The table lists the distance to the site's neighbours and change in volume per atom of 10 point defects in crystals that contain carbon. All values were calculated with MACE-MPA-0 in MACE 0.3.16.

```
crystal,crystal structure,defect,mean distance to neighbours (Å),change in volume (%)
TaSi3C4,P3m1,"Sc-doped, cell of 32 atoms",2.196,1.1
Zr4Nb2C3N3,P-3m1,16.7% P,2.631,2.8
ZrHf2CN2,I4/mmm,"Mo-doped, cell of 30 atoms",2.253,-1.4
SiC,R3m,4.76% N,1.944,-0.5
SnC3O8,C2,"Al-doped, cell of 24 atoms",1.755,12.1
Ge3C,P-4m2,8.33% Ga,2.129,0.1
Ti8CN3,P-4m2,"O-doped, cell of 24 atoms",2.104,-0.4
Ti3AlC,Pm-3m,14.3% Pb,3.012,1.1
WMoC2,Pmm2,12.5% B,2.215,1.1
VWC2,Pmm2,25% B,2.164,1.8
```

In this table the change in volume per atom and the distance to the site's neighbours show no clear relation. The largest change in volume per atom belongs to Al-doped SnC3O8, at 12.1 %. The smallest change in volume per atom belongs to Mo-doped ZrHf2CN2, at -1.4 %.